This entry gives the calculated formation energy and minimum direct gap for 18 crystals that contain antimony, obtained with PBEsol in Quantum ESPRESSO. The mean atomic mass listed here derives from the formula and needs no calculation.

```
crystal         structure  formation energy (eV/atom)  mean atomic mass (u)  minimum direct gap (eV)
Li3SbO3             I-43m                      -1.794                  27.2                     2.99
NaLiSb2F12           R-3m                      -2.490                  31.3                     4.93
Na3SbS3               R3c                      -0.879                  41.0                     2.57
AlGaSbN3               Cc                      -0.436                  43.4                     1.76
Al5SbAs2P2            R3m                      -0.387                  46.8                     0.66
InSbO4             P3_121                      -1.229                  50.1                     1.78
LiMgSb       half-Heusler                      -0.386                  51.0                     1.73
AlGa3SbP3            Pmm2                      -0.326                  56.4                     0.69
Ta3SbO10             Pmm2                      -2.470                  58.9                     1.93
Al4GaSb3P2            R3m                      -0.229                  60.5                     0.24
Mg3Sb2              Pn-3m                      -0.251                  63.3                     0.46
Al5Sb3As2             R3m                      -0.214                  65.0                     0.36
AuW2SbO8               P2                      -1.621                  67.9                     1.49
Al6InSb5As2          Imm2                      -0.168                  74.0                     0.68
Ag3SbS3               R3c                      -0.132                  77.4                     0.95
Al3GaSb4              R3m                      -0.119                  79.7                     0.55
KSb                P2_1/c                      -0.423                  80.4                     0.70
AlIn2Sb2P              Cm                      -0.145                  88.5                     0.27
```

- The table places NaLiSb2F12 at the top in minimum direct gap with 4.93 eV and Al4GaSb3P2 at the bottom with 0.24 eV.
- The table shows a tendency for the minimum direct gap to be smaller when the formation energy is higher.
- Against the trend, the minimum direct gap of Ag3SbS3 is larger than that of Mg3Sb2, 0.95 eV against 0.46 eV, although its formation energy is higher, -0.132 eV/atom against -0.251 eV/atom.
- A further exception involves Al3GaSb4 and Al4GaSb3P2: Al3GaSb4 has the higher formation energy (-0.119 eV/atom against -0.229 eV/atom), yet its minimum direct gap of 0.55 eV is larger than the 0.24 eV of Al4GaSb3P2.
- A similar formation energy does not mean a similar minimum direct gap: NaLiSb2F12 has -2.490 eV/atom and 4.93 eV, Ta3SbO10 has -2.470 eV/atom and 1.93 eV.